Here are 11 crystals that contain oxygen. We calculated their band gap and mean nearest-neighbour distance with PBE, using SIESTA. Don't count the mean atomic mass as a result. It comes from the formula alone.

```
crystal    structure  band gap (eV)  mean atomic mass (u)  mean nearest-neighbour distance (Å)
BaCaHf2O6     P4/mmm          3.546                  63.0                                 2.25
SrLaScO4        I4mm          3.333                  47.9                                 2.17
Ba3ZrHfO7       I4mm          3.130                  66.1                                 2.27
ZrHf2TiO8       Cmm2          2.437                  52.0                                 2.03
HfTi2SiO8       C222          2.152                  35.9                                 1.89
Ba2TaRuO6     P4/mmm          0.000                  65.3                                 2.17
KSnO3           P4mm          0.000                  41.2                                 2.19
ZrHClO          Pmm2          0.000                  35.9                                 1.69
NbRuW2O8        Cmmm          0.000                  57.5                                 1.99
NbSnPb2O6     P4/mmm          0.000                  72.2                                 2.21
AlRuBi2O6     P4/mmm          0.000                  64.2                                 2.08
```

Now compare the mean nearest-neighbour distance with the mean atomic mass. A larger mean nearest-neighbour distance mostly comes with a higher mean atomic mass. Here's an exception. The mean nearest-neighbour distance of KSnO3, 2.19 Å, is larger than the 1.99 Å of NbRuW2O8. Even so, the mean atomic mass of KSnO3 is lower: 41.2 u, where NbRuW2O8 has 57.5 u. Compare KSnO3 and NbSnPb2O6. The mean nearest-neighbour distance is almost the same, 2.19 Å and 2.21 Å. The mean atomic mass isn't: 41.2 u against 72.2 u.